**Results: density of states near the Fermi level and Fermi velocity for crystals of space group R3m**

I used GPAW with PBEsol to calculate the density of states near the Fermi level and Fermi velocity of the 10 crystals of space group R3m in this table. I did not relax the structures with the method used for these numbers. They were relaxed with PBE first. The mean atomic mass in the table is not a calculated result. It follows from the formula.

| crystal | DOS within 0.2 eV of the Fermi level (states/eV per atom) | mean Fermi velocity (×10⁵ m/s) | mean atomic mass (u) |
|---|---|---|---|
| Hg2AsF | 0.24 | 4.696 | 123.8 |
| GaAuAsP | 0.40 | 6.202 | 93.1 |
| ZrAgS2 | 0.42 | 4.584 | 65.8 |
| GaAuSeS | 0.42 | 6.192 | 94.4 |
| HgPtAs2 | 0.53 | 6.135 | 136.4 |
| ZnPtAs2 | 0.53 | 5.710 | 102.6 |
| CdPtAs2 | 0.54 | 5.937 | 114.3 |
| HfTaSiC | 0.61 | 4.235 | 99.9 |
| TiWC | 0.70 | 2.597 | 81.2 |
| ZrNbSiC | 0.70 | 3.411 | 56.1 |

I find no consistent direction in density of states near the Fermi level when one element moves down its group: ZnPtAs2 0.53 states/eV per atom, CdPtAs2 0.54 states/eV per atom, HgPtAs2 0.53 states/eV per atom. As a rule in this table, a higher density of states near the Fermi level goes together with a lower Fermi velocity. One pair that does not fit is HgPtAs2 (density of states near the Fermi level 0.53 states/eV per atom, Fermi velocity 6.135 ×10⁵ m/s) and Hg2AsF (density of states near the Fermi level 0.24 states/eV per atom, Fermi velocity 4.696 ×10⁵ m/s). The density of states near the Fermi level of HgPtAs2 is higher, and still its Fermi velocity is higher. I split the table: the 3 crystals that contain carbon average 0.67 states/eV per atom in density of states near the Fermi level, the remaining ones 0.44 states/eV per atom.